I ran 17 crystals of space group P2/c through VASP at the PBE+U level. The table gives their formation energy and band gap on the k-point mesh. A gap below 0.1 eV counts as zero. I didn't calculate the mean atomic mass. It's taken from the formula of each crystal.

```
crystal      formation energy (eV/atom)  mean atomic mass (u)  gap on the k-point mesh (eV)
TlFe3O6                          -1.449                  46.8                           0.9
Na4Cr2Tl2O7                      -1.710                  47.8                           1.6
Li2MnPtO4                        -1.757                  41.0                           1.5
Mn3GaNi2O8                       -1.785                  34.3                           0.5
Cr4PbO9                          -1.838                  39.9                           0.5
KV2NiO7                          -2.035                  28.3                           0.3
RbV2NiO7                         -2.036                  32.5                           0.3
MnMoO4                           -2.115                  35.8                           2.1
KV2CoO7                          -2.116                  28.4                           1.9
Li2Mn3GaO8                       -2.123                  26.9                           0.7
NaMnW2O8                         -2.176                  47.8                           1.3
RbV2FeO7                         -2.213                  32.3                           2.2
RbV2MnO7                         -2.281                  32.2                           0.9
YFeRe2O8                         -2.309                  53.8                           0.0
NaV2CrO7                         -2.335                  26.3                           2.1
Li2V3GaO8                        -2.447                  26.0                           1.3
Rb2VFeF8                         -3.035                  35.8                           1.9
```

In this set, band gap on the k-point mesh and formation energy look unrelated. RbV2FeO7 has the largest band gap on the k-point mesh, at 2.2 eV. YFeRe2O8 has the smallest, at 0.0 eV.

Not all of these crystals may be possible to make. The calculations do not show that, and some exist only on paper.